## A worked example: lattice parameter b and mean nearest-neighbour distance in crystals of space group P2_1/c

Here we look at 7 crystals of space group P2_1/c. For each one, the lattice parameter b and mean nearest-neighbour distance were computed with AM05, using SIESTA, and the results are collected in the table.

```
crystal  b (Å)  mean nearest-neighbour distance (Å)
LiCoF4   4.653                                 1.93
TaNO     5.022                                 2.02
HfO2     5.165                                 2.07
ZrO2     5.220                                 2.09
TaPO     5.622                                 2.18
TaAsO    5.652                                 2.21
WS2      5.966                                 2.35
```

The largest lattice parameter b belongs to WS2 (5.966 Å), the smallest to LiCoF4 (4.653 Å). Ranking the table by lattice parameter b gives the same sequence as ranking it by mean nearest-neighbour distance, with no crystal out of place. In TaNO 5.022 Å, TaPO 5.622 Å, TaAsO 5.652 Å, a single element is replaced by the next one down its group each time, and the lattice parameter b goes up with each replacement.